# Minimum direct gap and electron affinity for a set of films with (11-20) faces

Here we collect calculated minimum direct gap and electron affinity for 11 films with (11-20) faces. The calculations used r2SCAN and were run in VASP 6.6.1. We took the structures as relaxed with PBEsol and did not relax them again.

<table>
<tr><th>crystal</th><th>crystal structure</th><th>film</th><th>minimum direct gap (eV)</th><th>electron affinity (eV)</th></tr>
<tr><td>GeSn(11-20)</td><td>wurtzite</td><td>8.6 Å, H-capped</td><td>1.454</td><td>3.4</td></tr>
<tr><td>CaZn2SbAs(11-20)</td><td>P3m1</td><td>4.3 Å</td><td>1.861</td><td>3.0</td></tr>
<tr><td>SrCd2Sb2(11-20)</td><td>P-3m1</td><td>4.7 Å</td><td>1.612</td><td>3.0</td></tr>
<tr><td>CaSb2O6(11-20)</td><td>P-31m</td><td>7.9 Å</td><td>2.178</td><td>5.3</td></tr>
<tr><td>Al4GaP5(11-20)</td><td>R3m</td><td>3.9 Å</td><td>2.590</td><td>3.7</td></tr>
<tr><td>ScInSeS(11-20)</td><td>–</td><td>7 Å, Se at the surface</td><td>1.490</td><td>3.6</td></tr>
<tr><td>MgZnTe2(11-20)</td><td>R3m</td><td>11.0 Å</td><td>2.470</td><td>3.3</td></tr>
<tr><td>AlInP2(11-20)</td><td>R3m</td><td>10.0 Å</td><td>1.719</td><td>4.3</td></tr>
<tr><td>InN(11-20)</td><td>wurtzite</td><td>7.1 Å</td><td>0.849</td><td>4.8</td></tr>
<tr><td>K4ZnAs2(11-20)</td><td>R-3m</td><td>14.2 Å</td><td>0.753</td><td>2.2</td></tr>
<tr><td>MgSe(11-20)</td><td>wurtzite</td><td>6.3 Å</td><td>3.468</td><td>2.9</td></tr>
</table>

CaSb2O6(11-20) has the largest electron affinity in the table (5.3 eV), and K4ZnAs2(11-20) the smallest (2.2 eV). Sorting the table by electron affinity does not bring the minimum direct gap into any recognizable order.